# Crystals that contain sodium: density and volume per atom

For 14 crystals that contain sodium, density and volume per atom were computed. The method was PBE, and the program was the unnamed code. The table shows the results. The mean atomic mass comes from the formula, not from the calculations.

```json
[
  {"crystal": "RbNa3Te2", "structure": "P-3m1", "mean atomic mass (u)": 68.3, "density (g/cm³)": 3.30, "volume per atom (Å³)": 34.4},
  {"crystal": "Na4Au", "structure": "Im-3m", "mean atomic mass (u)": 57.8, "density (g/cm³)": 2.84, "volume per atom (Å³)": 33.7},
  {"crystal": "NaS3", "structure": "Cu3Au type", "mean atomic mass (u)": 29.8, "density (g/cm³)": 2.81, "volume per atom (Å³)": 17.6},
  {"crystal": "Na2Cl3", "structure": "P4/mmm", "mean atomic mass (u)": 30.5, "density (g/cm³)": 1.39, "volume per atom (Å³)": 36.3},
  {"crystal": "Na2ZrO2", "structure": "R-3m", "mean atomic mass (u)": 33.8, "density (g/cm³)": 3.54, "volume per atom (Å³)": 15.9},
  {"crystal": "Na4CdIr", "structure": "F-43m", "mean atomic mass (u)": 66.1, "density (g/cm³)": 5.17, "volume per atom (Å³)": 21.2},
  {"crystal": "NaB6", "structure": "R-3m", "mean atomic mass (u)": 12.5, "density (g/cm³)": 2.78, "volume per atom (Å³)": 7.5},
  {"crystal": "NaLa", "structure": "WC type", "mean atomic mass (u)": 81.0, "density (g/cm³)": 3.76, "volume per atom (Å³)": 35.8},
  {"crystal": "RbNa2", "structure": "R-3m", "mean atomic mass (u)": 43.8, "density (g/cm³)": 1.35, "volume per atom (Å³)": 54.0},
  {"crystal": "Na4AlO", "structure": "P-3m1", "mean atomic mass (u)": 22.5, "density (g/cm³)": 1.48, "volume per atom (Å³)": 25.2},
  {"crystal": "NaPd", "structure": "P-62m", "mean atomic mass (u)": 64.7, "density (g/cm³)": 5.68, "volume per atom (Å³)": 18.9},
  {"crystal": "NaH", "structure": "zinc blende", "mean atomic mass (u)": 12.0, "density (g/cm³)": 1.12, "volume per atom (Å³)": 17.8},
  {"crystal": "NaAl5O2", "structure": "P-3m1", "mean atomic mass (u)": 23.7, "density (g/cm³)": 2.96, "volume per atom (Å³)": 13.3},
  {"crystal": "NaSrYWO6", "structure": "F-43m", "mean atomic mass (u)": 47.9, "density (g/cm³)": 5.58, "volume per atom (Å³)": 14.3}
]
```

The density is highest for NaPd (5.68 g/cm³) and lowest for NaH (1.12 g/cm³). Crystals with a higher density mostly have a higher mean atomic mass as well. NaAl5O2 does not follow this. Its density is higher than that of RbNa2, 2.96 g/cm³ against 1.35 g/cm³. Yet its mean atomic mass is lower: 23.7 u against 43.8 u. Why is RbNa2 less dense than NaAl5O2, with heavier atoms? Its volume per atom is larger, 54.0 Å³ against 13.3 Å³. Since density is mean atomic mass over volume per atom, this fully explains it. Compare Na4Au and NaS3. The density is 2.84 g/cm³ and 2.81 g/cm³, nearly equal. The mean atomic mass is 57.8 u and 29.8 u, clearly different.